Below are 8 point defects in crystals that contain germanium with their gap between filled and empty levels and maximum atomic spin moment. All values were calculated with PBEsol in GPAW. I should mention that the crystal structures were relaxed beforehand with PBE, not with the method used here.

\begin{tabular}{lrrrr}
\hline
crystal & crystal structure & defect & gap between filled and empty levels (eV) & max. spin moment of an atom (μB) \\
\hline
Zr3GeO8 & I-42m & 16.7\% V & 0.207 & 0.92 \\
HfGeO4 & I4\_1/a & Nb-doped, cell of 24 atoms & 0.614 & 0.72 \\
GeC & wurtzite & Co-doped, cell of 48 atoms & 0.044 & 0.65 \\
SiGe5N8 & I-4 & Ge vacancy (site 1 of 2), cell of 27 atoms & 0.000 & 0.26 \\
SiGeO4 & P2\_1 & B-doped, cell of 24 atoms & 0.138 & 0.19 \\
Si2GeN4 & I-42d & Al-doped, cell of 28 atoms & 0.000 & 0.03 \\
Si13Ge & R3m & Si vacancy (site 2 of 13), cell of 41 atoms & 0.000 & 0.01 \\
SiGe6 & C2/m & Ge vacancy (site 5 of 6), cell of 41 atoms & 0.000 & 0.01 \\
\hline
\end{tabular}

If you compare two crystals, the one with the larger gap between filled and empty levels usually has the larger maximum atomic spin moment as well. Nb-doped HfGeO4 goes against this: its gap between filled and empty levels is larger than that of Zr3GeO8 with 16.7% V (0.614 eV against 0.207 eV), yet its maximum atomic spin moment is smaller (0.72 μB against 0.92 μB). Averaged over the 3 crystals that contain oxygen, the gap between filled and empty levels is 0.320 eV. For the others it is 0.009 eV.